**Table of crystals that contain tantalum with computed formation energies**

We computed formation energies with PBE in CP2K 2026.2 for 6 crystals that contain tantalum, and the table gives the results. The formula alone gives the mean atomic mass, so that column does not depend on the calculations.

| crystal | formation energy (eV/atom) | mean atomic mass (u) |
|---|---|---|
| Na2TaNbO6 (Fm-3m) | -2.6040 | 42 |
| TaNb3V2N6 (P-62m) | -1.1702 | 54 |
| SrTa3C6 (R3m) | 0.1068 | 70 |
| TaNbC2 (Fd-3m) | -0.6679 | 74 |
| TaNbGa6 (Cmmm) | -0.2254 | 87 |
| TaGeSnC (Pmm2) | 0.5888 | 96 |

The mean atomic mass and the formation energy move in the same direction for most of these crystals, with a higher mean atomic mass generally meaning a higher formation energy. The tendency does not hold for TaNbC2 and SrTa3C6. The mean atomic mass is 74 u for TaNbC2 and 70 u for SrTa3C6, while the formation energy is -0.6679 eV/atom and 0.1068 eV/atom respectively, so the formation energy of TaNbC2 is lower. For the formation energy, the extremes are TaGeSnC (0.5888 eV/atom) and Na2TaNbO6 (-2.6040 eV/atom).